# Computed formation energies of crystals that contain bismuth

This table covers 13 crystals that contain bismuth. The columns give formation energies, calculated with RPA@r2SCAN using VASP 6.6.1. Before these calculations, the structures had been relaxed with r2SCAN. The mean atomic mass is not a result of the calculations. It follows from the formula.

```
crystal       structure  mean atomic mass (u)  formation energy (eV/atom)
BiTe           P6_3/mmc                   168                       0.248
BiTe          rock salt                   168                      −0.015
BiTe        zinc blende                   168                       0.351
HfRhBi     half-Heusler                   163                      −0.712
InBi        zinc blende                   162                       0.005
AgBiTe2            R-3m                   143                      −0.154
ZnBiAsSe            R3m                   107                      −0.306
Bi2SeO2          I4/mmm                   106                      −1.071
NiBiO3             R-3c                    63                      −1.044
BaBiAsO6           P312                    57                      −1.732
AlBiO3              R3c                    57                      −2.328
SrBiAsO6           P312                    52                      −1.740
LaAl2BiO6         P-3m1                    50                      −2.722
```

The highest formation energy belongs to BiTe (zinc blende). The lowest belongs to LaAl2BiO6. On the whole, the formation energy follows the mean atomic mass upward. One exception involves HfRhBi and AgBiTe2. Of the two, HfRhBi has the higher mean atomic mass, 163 u to 143 u. Its formation energy, at −0.712 eV/atom, is lower than the −0.154 eV/atom of AgBiTe2.

The calculations say nothing about whether each crystal can be made. Some are only known on paper.